Crystals of space group I4/mmm: density and volume per atom

The following table reports calculated density and volume per atom for 11 crystals of space group I4/mmm. The calculations were made with r2SCAN, and the unnamed code was used throughout. The column of mean atomic mass is derived from the chemical formulae rather than from the calculations.

| crystal | density (g/cm³) | volume per atom (Å³) | mean atomic mass (u) |
|---|---|---|---|
| Cl | 2.5 | 23.1 | 35 |
| Br | 4.4 | 29.9 | 80 |
| I | 5.1 | 41.0 | 127 |
| In | 7.2 | 26.3 | 115 |
| Zn | 7.4 | 14.7 | 65 |
| Nb | 8.4 | 18.4 | 93 |
| Cu | 9.2 | 11.5 | 64 |
| NbAg3 | 9.8 | 17.6 | 104 |
| Ag | 10.3 | 17.5 | 108 |
| Rh | 12.4 | 13.7 | 103 |
| Au | 18.2 | 18.0 | 197 |

Of the crystals in the table, I has the largest volume per atom, at 41.0 Å³, and Cu the smallest, at 11.5 Å³. The density generally decreases as the volume per atom increases. Where the volume per atom is larger, the density is for the most part lower. Compare Au and Cu: the volume per atom is larger for Au (18.0 Å³ against 11.5 Å³), whereas the density of Au is higher (18.2 g/cm³ against 9.2 g/cm³). This does not follow the tendency. Despite occupying more volume per atom, Au has the higher density. Its atoms have a mean mass of 197 u, against 64 u for Cu, and this accounts for the difference.